## Computed formation energy and volume per atom for crystals of space group R32

The table lists the formation energy and volume per atom of 13 crystals of space group R32, calculated with SevenNet-l3i5 in SevenNet 0.13.0.

```
crystal     formation energy (eV/atom)  volume per atom (Å³)
LaYAl2Se6                      -1.2329                  23.9
AlInSe3                        -0.5916                  23.9
AlInS3                         -0.7516                  20.2
Ni6Bi5Sb                       -0.0753                  19.4
KBe2BBr2O3                     -2.2721                  18.4
Nb3V3As2                       -0.3399                  15.4
SrAl2B2O7                      -2.8614                  14.3
BaSc2SnO6                      -2.6414                  14.0
Ca2SiCO6                       -2.4815                  13.5
CaSc2NbO6                      -2.9248                  12.7
GaInO3                         -1.6524                  11.6
AlInO3                         -2.1998                  10.9
SrZrAl2O6                      -2.9724                  10.5
```

Along the series AlInO3 10.9 Å³, AlInS3 20.2 Å³, AlInSe3 23.9 Å³, where one element moves down its group, the volume per atom rises at each step. A higher formation energy mostly goes with a larger volume per atom. The trend does not hold for GaInO3 and SrAl2B2O7. Although the formation energy of GaInO3 is higher (-1.6524 eV/atom versus -2.8614 eV/atom), its volume per atom, 11.6 Å³, is smaller than that of SrAl2B2O7, 14.3 Å³.